**Elastic constant C44, mean nearest-neighbour distance and transverse speed of sound of crystals that contain phosphorus**

We ran PBEsol calculations in CP2K 2026.2 for 7 crystals that contain phosphorus and report their elastic constant C44, mean nearest-neighbour distance and transverse speed of sound in the following table.

```
crystal,C44 (GPa),mean nearest-neighbour distance (Å),transverse speed of sound (km/s)
Al4As3P (P-43m),51,2.43,3.445
Ta2PC (P6_3/mmc),221,2.29,3.568
AgPN2 (I-42d),104,1.83,3.615
NbFeP (half-Heusler),110,2.39,3.997
ScAlP2 (P4/mmm),37,2.58,4.279
VFeP (half-Heusler),128,2.29,4.425
TiP (rock salt),61,2.47,4.588
```

In most cases, the crystal with the larger mean nearest-neighbour distance has the lower elastic constant C44. Compare Ta2PC and AgPN2: Ta2PC has a larger mean nearest-neighbour distance, 2.29 Å against 1.83 Å, and still its elastic constant C44 of 221 GPa is higher than the 104 GPa of AgPN2. At the top of the range in mean nearest-neighbour distance sits ScAlP2 with 2.58 Å, and at the bottom AgPN2 with 1.83 Å.